**Volume per atom and maximum atomic spin moment for a set of crystals of space group Imma**

For 15 crystals of space group Imma, the table gives the volume per atom and maximum atomic spin moment as obtained from PBE+U calculations carried out with VASP. No calculation enters the mean atomic mass. It follows from the formula of each crystal.

| crystal | volume per atom (Å³) | max. spin moment of an atom (μB) | mean atomic mass (u) |
|---|---|---|---|
| RbMnTlF6 | 19.9 | 4.63 | 51 |
| ZnCoSnO4 | 12.0 | 2.71 | 44 |
| CrCuSbO4 | 12.5 | 2.95 | 43 |
| InFeCoO4 | 12.1 | 4.28 | 42 |
| CsCrFeF6 | 16.7 | 3.78 | 39 |
| VInCu2F7 | 14.3 | 2.67 | 39 |
| NaCrSnO4 | 12.8 | 2.98 | 37 |
| ZnGaFeO4 | 11.0 | 4.30 | 36 |
| MnGaNiO4 | 10.9 | 4.28 | 35 |
| KFeNiF5 | 15.6 | 3.78 | 31 |
| KVMnF6 | 17.0 | 4.67 | 29 |
| LiMnFeO4 | 10.5 | 4.27 | 26 |
| Na2ScFeF7 | 14.2 | 3.78 | 25 |
| LiScVO4 | 11.4 | 0.98 | 24 |
| Na2MgCrF7 | 12.9 | 2.92 | 23 |

If the crystals are sorted by maximum atomic spin moment, their volume per atom shows no clear pattern. The largest maximum atomic spin moment in the table belongs to KVMnF6 (4.67 μB), the smallest to LiScVO4 (0.98 μB).